## Calculated effective hole mass, minimum direct gap and effective electron mass of crystals of space group Cm

The effective hole mass, minimum direct gap and effective electron mass given here for 12 crystals of space group Cm come from LDA calculations in CP2K. Structures had been relaxed with PBE before these calculations. The formula, not the calculation, gives the mean atomic mass.

| crystal | hole mass (mₑ) | minimum direct gap (eV) | mean atomic mass (u) | electron mass (mₑ) |
|---|---|---|---|---|
| MgZn2O3 | 0.677 | 1.3 | 33.8 | 0.212 |
| Al3Ga5N8 | 0.534 | 2.5 | 33.9 | 0.224 |
| Al3Ga3In2N8 | 0.514 | 1.3 | 39.5 | 0.173 |
| MgZnCdO3 | 0.452 | 0.6 | 41.7 | 0.150 |
| AlGaInN3 | 0.450 | 1.2 | 42.3 | 0.161 |
| Ga3InN4 | 0.281 | 0.8 | 47.5 | 0.100 |
| Y2ScInN4 | 0.538 | 1.3 | 49.2 | 0.371 |
| AlGa2In3N6 | 0.267 | 0.6 | 49.6 | 0.082 |
| MgSnBi2O6 | 1.614 | 2.8 | 65.7 | 0.694 |
| Zn4TeSeS2 | 0.232 | 0.7 | 66.5 | 0.099 |
| Na2Bi2TeS3 | 0.660 | 1.1 | 86.0 | 0.186 |
| Ge2Sn2Te3S | 0.124 | 0.5 | 99.7 | 0.352 |

As a rule, the minimum direct gap is larger where the effective hole mass is larger. Na2Bi2TeS3 and Al3Ga3In2N8 run against the tendency. Na2Bi2TeS3 has the larger effective hole mass, 0.660 mₑ against 0.514 mₑ, yet the smaller minimum direct gap, 1.1 eV against 1.3 eV.